For 11 crystals of space group P3m1 that contain selenium, the elastic constant C12, elastic constant C33 and volume per atom were calculated with PBEsol in VASP and collected in the table below. Some of these crystals exist only on paper, and calculations of this kind did not show whether all of them can be made.

```
crystal      C12 (GPa)  C33 (GPa)  volume per atom (Å³)
Mg3Te2Se         30.31      64.52                 30.85
Cd2HgTe2Se       34.54      70.49                 32.35
Hg4Te3Se         37.52      73.90                 33.22
Cd3HgTe2Se2      39.23      74.87                 31.32
CdHgTeSe         38.45      77.00                 31.46
CdSnPbSe3        43.25      80.54                 25.68
Cd4TeSeS2        44.25      83.39                 27.85
Mg3CdSeS3        48.43      87.27                 23.94
Mg3Zn2CdSe6      42.94      90.52                 25.21
Zn3Cd3SeS5       52.32     119.62                 22.47
Be5CdSe6         43.38     172.38                 18.55
```

The table showed a tendency for crystals of larger volume per atom to have a lower elastic constant C33. The tendency did not hold for Hg4Te3Se and Mg3Te2Se. With a larger volume per atom (33.22 Å³ against 30.85 Å³), Hg4Te3Se nevertheless had the higher elastic constant C33 of the two (73.90 GPa against 64.52 GPa).